Crystals of space group P2_1 that contain oxygen: minimum optical phonon frequency and Debye temperature

Below are the minimum optical phonon frequency and Debye temperature of 14 crystals of space group P2_1 that contain oxygen. Each value was computed with MACE-MPA-0 in MACE.

| crystal | min. optical phonon at Γ (cm⁻¹) | elastic Debye temperature (K) |
|---|---|---|
| CsAsH2O4 | 23.02 | 177.8 |
| CsSbH2O4 | 32.02 | 180.8 |
| HfNbNO3 | 94.50 | 465.5 |
| YNbO4 | 95.23 | 488.0 |
| TiNbO4 | 97.60 | 542.8 |
| YTaO4 | 97.88 | 459.7 |
| LuTaO4 | 98.73 | 443.9 |
| TaVO4 | 102.59 | 491.3 |
| ZrNbO4 | 103.35 | 508.3 |
| ScTaO4 | 105.27 | 536.8 |
| TiNbNO3 | 107.37 | 562.4 |
| LuNbO4 | 108.71 | 469.7 |
| ZrNbNO3 | 116.35 | 551.1 |
| NbAlO4 | 117.86 | 619.1 |

NbAlO4 has the highest Debye temperature in the table (619.1 K). The lowest Debye temperature is found for CsAsH2O4 (177.8 K). Crystals with a higher minimum optical phonon frequency tend to have a higher Debye temperature. LuNbO4 and TiNbO4 run against this tendency. Although the minimum optical phonon frequency of LuNbO4 is higher, 108.71 cm⁻¹ as against 97.60 cm⁻¹, its Debye temperature (469.7 K) is lower than that of TiNbO4 (542.8 K). The members of the series TiNbNO3 562.4 K, ZrNbNO3 551.1 K, HfNbNO3 465.5 K differ in a single element, taken from successive periods of one group. The Debye temperature drops from each member to the next. Of the crystals in the table, 8 contain niobium. Their mean Debye temperature is 525.9 K, against 381.7 K for the remaining crystals.